Net spin moment per atom, work function and density of states near the Fermi level of films that contain ruthenium

This table lists 6 films that contain ruthenium. For each one it gives the net spin moment per atom, work function and density of states near the Fermi level. All values were calculated with PBE in CP2K. Structures first, then these numbers. The structures were relaxed with PBEsol.

| crystal | crystal structure | film | net moment per atom (μB) | work function (eV) | DOS within 0.2 eV of the Fermi level (states/eV per atom) |
|---|---|---|---|---|---|
| TiRuO4(100) | Cmmm | 6.5 Å | 0.00 | 5.8 | 0.7 |
| Al6Ni5Cu4Ru5(110) | – | 10 Å, Cu at the surface | 0.00 | 4.9 | 0.8 |
| Mn5Fe3Ru2B10(100) | – | 7 Å, Ru at the surface | 0.78 | 4.8 | 0.4 |
| CoRuSi2(001) | P2_1 | 13.7 Å | 0.07 | 4.6 | 0.5 |
| FeRu2Pb(110) | Heusler | 8.8 Å | 0.95 | 4.4 | 1.2 |
| AlCoRu(100) | I4mm | 7.1 Å | 0.49 | 4.2 | 0.9 |

The net spin moment per atom and the work function mostly pull in opposite directions. The crystals with the larger net spin moment per atom tend to have the smaller work function. But look at Mn5Fe3Ru2B10(100) and CoRuSi2(001). Mn5Fe3Ru2B10(100) has the larger net spin moment per atom, 0.78 μB against 0.07 μB. Yet its work function is larger: 4.8 eV against 4.6 eV.